The table below lists the maximum zone-centre phonon frequency without LO shift and lattice parameter a of 11 crystals with the zinc-blende structure, all calculated with MACE-MPA-0+D3(BJ) in MACE.

| crystal | max. phonon at Γ, no LO shift (cm⁻¹) | a (Å) |
|---|---|---|
| InN | 452.71 | 5.024 |
| AlSb | 291.09 | 6.140 |
| BN | 980.83 | 3.615 |
| HgTe | 105.74 | 6.568 |
| ZnS | 272.22 | 5.382 |
| CdS | 224.37 | 5.873 |
| BAs | 546.15 | 4.772 |
| GaSb | 209.60 | 6.125 |
| BeSe | 478.07 | 5.159 |
| BSb | 462.32 | 5.267 |
| InSb | 180.31 | 6.527 |

Looking down the maximum zone-centre phonon frequency without LO shift column, the largest value belongs to BN (980.83 cm⁻¹) and the smallest to HgTe (105.74 cm⁻¹). If we order the crystals by maximum zone-centre phonon frequency without LO shift, the lattice parameter a mostly falls along the list. Check AlSb and CdS for yourself. AlSb has the higher maximum zone-centre phonon frequency without LO shift (291.09 cm⁻¹, against 224.37 cm⁻¹ for CdS), yet its lattice parameter a (6.140 Å) is larger than that of CdS (5.873 Å). In the series BSb 462.32 cm⁻¹, AlSb 291.09 cm⁻¹, GaSb 209.60 cm⁻¹, InSb 180.31 cm⁻¹, only one element changes, and the maximum zone-centre phonon frequency without LO shift decreases every time it is replaced by the next heavier one. Of the crystals in the table, 3 contain boron. Their mean maximum zone-centre phonon frequency without LO shift is 663.10 cm⁻¹, compared with 276.76 cm⁻¹ for all the others.